Calculations with r2SCAN+rVV10 in VASP gave the effective hole mass and effective electron mass of the 11 sheets that contain selenium in this table. The structures had been relaxed beforehand with a different method, r2SCAN+D3(BJ).

\begin{tabular}{lrrr}
\hline
crystal & form & hole mass (mₑ) & electron mass (mₑ) \\
\hline
Mo4Se7S & 2 layers & 1.3 & 0.549 \\
AgSbP2Se6 & single layer & 1.0 & 0.522 \\
Mo2SeS3 & 2 layers & 1.0 & 0.502 \\
HfSeS & 3 layers & 0.2 & 0.486 \\
Hf2Se3S & 3 layers & 0.2 & 0.387 \\
Ga4SeS3 & single layer & 3.9 & 0.239 \\
Ga2SeS & single layer & 3.1 & 0.196 \\
In4Se3S & 2 layers & 3.4 & 0.185 \\
In2TeSe & 2 layers & 2.3 & 0.167 \\
BiSb5Te7Se2 & 2 layers & 1.1 & 0.122 \\
BiSbTe2Se & 2 layers & 0.4 & 0.102 \\
\hline
\end{tabular}

Across this table, effective electron mass and effective hole mass vary without a clear connection.